**Calculated electron affinity and ionisation energy for sheets that contain selenium**

Below are the electron affinity and ionisation energy of 9 sheets that contain selenium, all calculated with PBEsol+D3 in SIESTA.

| crystal | form | electron affinity (eV) | ionisation energy (eV) |
|---|---|---|---|
| ZnBi2Se4 | 2 layers | 4.82 | 5.3 |
| AlGa5Te5Se | single layer | 3.50 | 5.0 |
| SnSe2 | 3 layers | 5.38 | 5.9 |
| Al2SeS | 2 layers | 4.11 | 5.7 |
| GaSe | single layer | 3.54 | 5.8 |
| Sb2Se3 | 2 layers | 4.29 | 5.0 |
| HgPbSe2 | single layer | 5.40 | 6.0 |
| InSe | 3 layers | 4.61 | 5.5 |
| Bi2Se3 | single layer | 5.02 | 6.0 |

Where the electron affinity is larger, the ionisation energy tends to be higher too. ZnBi2Se4 doesn't follow this. Its electron affinity is larger than that of GaSe (4.82 eV against 3.54 eV), yet its ionisation energy, 5.3 eV, is lower than the 5.8 eV of GaSe. The largest electron affinity belongs to HgPbSe2 (5.40 eV), while AlGa5Te5Se has the smallest (3.50 eV).